**Calculated outward shift of the neighbours and maximum gap near the Fermi level of point defects in crystals that contain oxygen**

This table holds the outward shift of the neighbours and maximum gap near the Fermi level for 9 point defects in crystals that contain oxygen. None of it is measured: the numbers were computed with PBEsol, using VASP 6.6.1.

```
crystal,crystal structure,defect,mean outward shift of neighbours (Å),max. gap near the Fermi level (eV)
LaYAl2O6,R32,"La-on-Y antisite, cell of 40 atoms",0.11,4.4
ZrHfO4,P-4m2,"Hf-on-Zr antisite, cell of 24 atoms",-0.02,4.3
AlGaO3,R3c,"Ga vacancy, cell of 39 atoms",0.15,3.7
GaPO4,I-4,"P vacancy, cell of 29 atoms",-0.21,2.9
Si2GeSnO8,Cmm2,"Ge-on-Si antisite (site 1 of 2), cell of 24 atoms",0.07,2.3
Zn3BeO4,I-42m,"O vacancy, cell of 31 atoms",0.36,1.6
AlInCdO4,R3m,"In vacancy, cell of 27 atoms",0.20,1.2
GeSn3O8,R-3,"O vacancy (next to 1 Ge and 2 Sn), cell of 23 atoms",-0.05,1.1
MgZn3O4,Pm-3m,"Zn-on-Mg antisite, cell of 32 atoms",0.02,1.1
```

Do not look for a trend between the maximum gap near the Fermi level and the outward shift of the neighbours here, because the table does not show one.